### Computed lattice parameter c and Fermi velocity for crystals of space group R3m that contain selenium

The table below lists the lattice parameter c and Fermi velocity of 6 crystals of space group R3m that contain selenium, calculated with r2SCAN+rVV10 in VASP.

<table>
<tr><th>crystal</th><th>c (Å)</th><th>mean Fermi velocity (×10⁵ m/s)</th></tr>
<tr><td>ReSeS</td><td>19.02</td><td>2.383</td></tr>
<tr><td>NbSe2</td><td>19.25</td><td>2.336</td></tr>
<tr><td>TaSe2</td><td>19.42</td><td>2.759</td></tr>
<tr><td>PdPtSe2</td><td>19.38</td><td>6.602</td></tr>
<tr><td>SnTeSe</td><td>17.70</td><td>6.826</td></tr>
<tr><td>TiSe2</td><td>19.07</td><td>1.348</td></tr>
</table>

Knowing the Fermi velocity of a crystal in this table gives no clear indication of its lattice parameter c. With 6.826 ×10⁵ m/s, the Fermi velocity of SnTeSe is the highest in the table. That of TiSe2, 1.348 ×10⁵ m/s, is the lowest.